**Table of formation energy and volume per atom for crystals of space group Amm2**

Below are 8 crystals of space group Amm2 with their formation energy and volume per atom. The values come from calculations with rVV10, run in the unnamed plane-wave code. The mean atomic mass comes from the formula, not from the calculations.

| crystal | formation energy (eV/atom) | mean atomic mass (u) | volume per atom (Å³) |
|---|---|---|---|
| AlB2N3 | -1.000 | 15 | 10.6 |
| AlB2P3 | 0.049 | 24 | 19.1 |
| BSbN2 | 0.286 | 40 | 13.9 |
| GaB2As2P | 0.330 | 45 | 20.7 |
| AlB2As3 | 0.384 | 46 | 21.5 |
| WMoS6 | -0.322 | 59 | 22.9 |
| AlB2Sb3 | 0.758 | 69 | 26.6 |
| Tl2ICl | -0.988 | 143 | 35.8 |

The largest value of the volume per atom is 35.8 Å³, for Tl2ICl. The smallest is 10.6 Å³, for AlB2N3. The volume per atom and the mean atomic mass tend to rise together. A larger volume per atom mostly goes with a higher mean atomic mass.

One exception is AlB2P3. It has a larger volume per atom than BSbN2 (19.1 Å³ against 13.9 Å³), but a lower mean atomic mass (24 u against 40 u). Consider AlB2N3 10.6 Å³, AlB2P3 19.1 Å³, AlB2As3 21.5 Å³, AlB2Sb3 26.6 Å³. One element goes down a group from each crystal to the next. The volume per atom rises every time.